Here we look at 8 crystals that contain ruthenium. Their densities of states near the Fermi level were calculated with LAK in VASP and are given in the table. Before these calculations, the structures were relaxed with a different method, r2SCAN. Note for the mean atomic mass: it comes from the formula alone, not from the calculations.

```json
[
  {"crystal": "KAlRu2O6", "structure": "Imm2", "DOS within 0.2 eV of the Fermi level (states/eV per atom)": 0.58, "mean atomic mass (u)": 36.4},
  {"crystal": "Sr2NbRuO6", "structure": "P4/mmm", "DOS within 0.2 eV of the Fermi level (states/eV per atom)": 0.19, "mean atomic mass (u)": 46.5},
  {"crystal": "Ru2Mo2CN3", "structure": "P3m1", "DOS within 0.2 eV of the Fermi level (states/eV per atom)": 0.79, "mean atomic mass (u)": 56.0},
  {"crystal": "IrRuO4", "structure": "Cmmm", "DOS within 0.2 eV of the Fermi level (states/eV per atom)": 0.43, "mean atomic mass (u)": 59.5},
  {"crystal": "TiPtRu2Si4", "structure": "Pm", "DOS within 0.2 eV of the Fermi level (states/eV per atom)": 0.17, "mean atomic mass (u)": 69.7},
  {"crystal": "NiRuGe4", "structure": "R-3m", "DOS within 0.2 eV of the Fermi level (states/eV per atom)": 0.39, "mean atomic mass (u)": 75.0},
  {"crystal": "Al5RuW2", "structure": "P4/mmm", "DOS within 0.2 eV of the Fermi level (states/eV per atom)": 0.51, "mean atomic mass (u)": 75.5},
  {"crystal": "CoRuMo2", "structure": "P3m1", "DOS within 0.2 eV of the Fermi level (states/eV per atom)": 0.78, "mean atomic mass (u)": 88.0}
]
```

Ru2Mo2CN3 has the highest density of states near the Fermi level here, 0.79 states/eV per atom, while TiPtRu2Si4 has the lowest density of states near the Fermi level, 0.17 states/eV per atom. In this table the density of states near the Fermi level and the mean atomic mass are not related in any clear way.